# Results for crystals that contain zinc: minimum optical phonon frequency, mean nearest-neighbour distance and maximum zone-centre phonon frequency without LO shift

We calculated the minimum optical phonon frequency, mean nearest-neighbour distance and maximum zone-centre phonon frequency without LO shift of 9 crystals that contain zinc with SevenNet-l3i5, using SevenNet 0.13.0. The values are collected below.

| crystal | structure | min. optical phonon at Γ (cm⁻¹) | mean nearest-neighbour distance (Å) | max. phonon at Γ, no LO shift (cm⁻¹) |
|---|---|---|---|---|
| ErZnPb | half-Heusler | 109 | 2.88 | 154.2 |
| Mg5Zn2Se7 | Immm | -67 | 2.72 | 247.6 |
| Zn4Cu2AuPt | Pmmm | 58 | 2.66 | 197.4 |
| Zn5Te4S | R3m | 30 | 2.58 | 278.6 |
| ZnAlFe2Co4 | P4/nmm | 86 | 2.45 | 320.1 |
| Zn2PH | P-6m2 | -863 | 2.31 | 325.3 |
| CaZn5O6 | P-4m2 | 51 | 2.03 | 530.6 |
| Zn5CoO6 | P3m1 | 47 | 2.00 | 516.0 |
| Zn5CuO6 | P-4m2 | 60 | 2.00 | 526.3 |

Sorting by mean nearest-neighbour distance roughly reverses the order by maximum zone-centre phonon frequency without LO shift: a larger mean nearest-neighbour distance mostly goes with a lower maximum zone-centre phonon frequency without LO shift. The tendency does not hold for CaZn5O6 and Zn5CoO6. With a mean nearest-neighbour distance of 2.03 Å against 2.00 Å, CaZn5O6 still has a maximum zone-centre phonon frequency without LO shift of 530.6 cm⁻¹, which is higher than the 516.0 cm⁻¹ of Zn5CoO6.

In this table, a negative phonon frequency marks an imaginary mode, so the structure as given is not stable.